A look at films with (110) faces through their work function, mean nearest-neighbour distance and surface energy

Here are 8 films with (110) faces, each with its work function, mean nearest-neighbour distance and surface energy as calculated by PBE. The calculations were run in GPAW.

| crystal | crystal structure | film | work function (eV) | mean nearest-neighbour distance (Å) | surface energy (J/m²) |
|---|---|---|---|---|---|
| TaNbC2(110) | P4/mmm | 11.2 Å | 3.617 | 2.182 | 1.527 |
| In(110) | fcc | 8.5 Å | 3.747 | 3.244 | 0.345 |
| CoNiSi4(110) | I4_1/amd | 3.8 Å | 4.639 | 2.304 | 1.463 |
| HfTiSi4(110) | F222 | 4.3 Å | 3.608 | 2.476 | 1.833 |
| HfNbCN(110) | P4/mmm | 9.0 Å | 3.014 | 2.166 | 1.456 |
| BeCo(110) | CsCl type | 7.3 Å | 4.958 | 2.237 | 2.712 |
| WMo3(110) | Cmme | 7.8 Å | 4.247 | 2.583 | 3.129 |
| GeSiC2(110) | P4/mmm | 4.2 Å | 4.566 | 2.041 | 0.900 |

Among these crystals, no consistent link between the mean nearest-neighbour distance and the surface energy stands out. Of all the crystals in the table, WMo3(110) has the highest surface energy, at 3.129 J/m², and In(110) has the lowest, at 0.345 J/m².